This table gives calculated values of the formation energy, elastic constant C11 and transverse speed of sound for 14 crystals that contain silver. All values come from PET-OMat-S calculations run in UPET.

```
crystal     structure  formation energy (eV/atom)  C11 (GPa)  transverse speed of sound (km/s)
TiAl5AgMo      P4/mmm                       -0.24     176.67                              3.57
Co2Ag          I4/mmm                        0.27     205.42                              2.39
NiAgRu2        I4/mmm                        0.51     278.84                              2.34
CuAgRh           P3m1                        0.14     249.43                              2.28
CuAgIr           P3m1                        0.17     321.54                              2.17
Ni3Ag4Rh          R3m                        0.23     223.93                              2.17
AlCoAg2          P3m1                        0.04     152.61                              2.08
Ni3Ag4Mo          R3m                        0.31     198.46                              1.91
Al2CuAg        P4/mmm                       -0.06     154.42                              1.81
Y3Ag4             R-3                       -0.33      94.07                              1.73
Ag4TeSe5         I4/m                       -0.04      82.72                              1.67
Cu4AgS4         P-3m1                       -0.16     135.42                              1.63
Al2AgPdSn2      P-6m2                       -0.08      98.51                              1.27
AgAu7           Fm-3m                       -0.03     134.25                              0.77
```

As a tendency, a crystal with a higher transverse speed of sound also has a higher elastic constant C11. Not every pair fits. Take TiAl5AgMo (transverse speed of sound 3.57 km/s, elastic constant C11 176.67 GPa) and CuAgIr (transverse speed of sound 2.17 km/s, elastic constant C11 321.54 GPa): TiAl5AgMo has the higher transverse speed of sound, yet its elastic constant C11 is lower.